Using r2SCAN in VASP 6.6.1, volume per atom and density were calculated for 15 crystals of space group P6/mmm, and the table gives the results. Mean atomic masses are taken from the formula and are not results of the calculations.

```
crystal	volume per atom (Å³)	density (g/cm³)	mean atomic mass (u)
W	16.4	18.67	183.84
InW2	17.9	14.91	160.83
Ag	18.9	9.49	107.87
Cu	11.7	8.99	63.55
Ga	18.2	6.35	69.72
Al2Ru	14.0	6.13	51.68
InSe	27.3	5.90	96.90
GaGe2	21.6	5.50	71.66
Al2Cu	15.1	4.30	39.17
Si2F	13.7	3.04	25.06
Sc	24.8	3.02	44.96
S	23.7	2.25	32.06
LiH3O2	5.6	2.06	6.99
Rb	91.4	1.55	85.47
Li	20.5	0.56	6.94
```

With 18.67 g/cm³, W has the highest density in the table, while Li has the lowest, 0.56 g/cm³. Crystals with a higher mean atomic mass mostly have a higher density as well, though not without exceptions. Against the trend, the density of Rb (1.55 g/cm³) is lower than that of Al2Cu (4.30 g/cm³), even though the mean atomic mass of Rb is higher, 85.47 u against 39.17 u. Why is Rb less dense than Al2Cu despite its heavier atoms? Its volume per atom is 91.4 Å³, against 15.1 Å³ for Al2Cu, and since density is mean atomic mass over volume per atom, this larger volume is the reason.